## The maximum zone-centre phonon frequency without LO shift, density and minimum optical phonon frequency of crystals that contain selenium

Listed are 14 crystals that contain selenium with their maximum zone-centre phonon frequency without LO shift, density and minimum optical phonon frequency, each calculated with MACE-MPA-0 in MACE.

```
crystal,"max. phonon at Γ, no LO shift (cm⁻¹)",density (g/cm³),min. optical phonon at Γ (cm⁻¹)
Ta3SbSe10 (P4mm),276,3.9,-64.6
KNbSe3 (R3m),217,4.3,33.5
KLiNb2Se6 (R32),238,4.7,-74.3
Sr2ZrTiSe6 (P4/mmm),226,4.8,-109.4
BeCdTeSe (P3m1),480,5.2,52.9
SrTi2SnSe6 (P4/mmm),219,5.2,-111.6
InCd2AgSe4 (Cm),197,5.3,26.4
Cd2TeSe (P-4m2),148,5.4,35.6
SrTiSnPbSe6 (F-43m),224,5.7,-100.4
HfTi3Se8 (I-42m),258,5.9,-46.2
Cu3Te2Se (P-6m2),225,6.0,-58.8
Hf2SeS3 (Imm2),321,6.1,43.8
Cd7Se5S2 (R-3m),220,6.5,23.5
BiSbSe3 (Immm),160,6.8,-83.5
```

At the extremes of density stand BiSbSe3 with 6.8 g/cm³ and Ta3SbSe10 with 3.9 g/cm³. The density does not follow the maximum zone-centre phonon frequency without LO shift in any clear way here.

The table reports imaginary frequencies with a negative sign. Any such mode means that the structure, as given, is not stable. These calculations say nothing about whether all the crystals can be made. Some of them exist only on paper.